### Table of outward shift of the neighbours and maximum shift of a host atom for antimony vacancies

Using UPET and PET-OMAD-S, we calculated the outward shift of the neighbours and maximum shift of a host atom for 12 antimony vacancies, and the table shows the results.

| crystal | crystal structure | defect | mean outward shift of neighbours (Å) | max. shift of a host atom (Å) |
|---|---|---|---|---|
| Au5Sb | R32 | Sb vacancy, cell of 23 atoms | -0.1 | 0.108 |
| La5Sb3 | P6_3/mcm | Sb vacancy, cell of 31 atoms | 0.0 | 0.349 |
| Cu4SbAs | P4mm | Sb vacancy, cell of 23 atoms | -0.1 | 0.068 |
| Ge2Sb4Te5Se3 | – | Sb vacancy (site 2 of 4), sheet, cell of 27 atoms | -0.2 | 0.506 |
| YPtSb | half-Heusler | Sb vacancy, cell of 23 atoms | 0.1 | 0.110 |
| Ga3InSb4 | P-43m | Sb vacancy, cell of 31 atoms | -0.3 | 1.171 |
| Al2BiSb | Pm | Sb vacancy (site 1 of 3), cell of 23 atoms | -0.3 | 0.812 |
| AlGa2SbAs2 | Imm2 | Sb vacancy, cell of 29 atoms | -0.5 | 0.642 |
| NbCo2SbS2 | Pmn2_1 | Sb vacancy, cell of 23 atoms | 0.1 | 0.329 |
| Al2GaSb3 | P3m1 | Sb vacancy (next to 4 Al), cell of 23 atoms | -0.3 | 0.633 |
| BaSrPt2Sb6 | Amm2 | Sb vacancy (site 2 of 3), cell of 29 atoms | -0.2 | 0.334 |
| AlInSbN | R3m | Sb vacancy, cell of 27 atoms | -0.5 | 0.537 |

Crystals with a larger maximum shift of a host atom tend to have a smaller outward shift of the neighbours, though not in every case. Not every crystal fits. The Sb vacancy in NbCo2SbS2 has a maximum shift of a host atom of 0.329 Å and the Sb vacancy in Cu4SbAs one of 0.068 Å, so the maximum shift of a host atom of the Sb vacancy in NbCo2SbS2 is larger. Yet the outward shift of the neighbours of the Sb vacancy in NbCo2SbS2 is larger: 0.1 Å against -0.1 Å. The maximum shift of a host atom barely differs between the Sb vacancy in NbCo2SbS2 (0.329 Å) and the Sb vacancy in BaSrPt2Sb6 (0.334 Å), but the outward shift of the neighbours clearly does, at 0.1 Å and -0.2 Å. On average, the maximum shift of a host atom is 0.815 Å for the 3 crystals that contain gallium and 0.350 Å for the others. Of all the crystals here, the Sb vacancy in Ga3InSb4 has the largest maximum shift of a host atom (1.171 Å) and the Sb vacancy in Cu4SbAs the smallest (0.068 Å).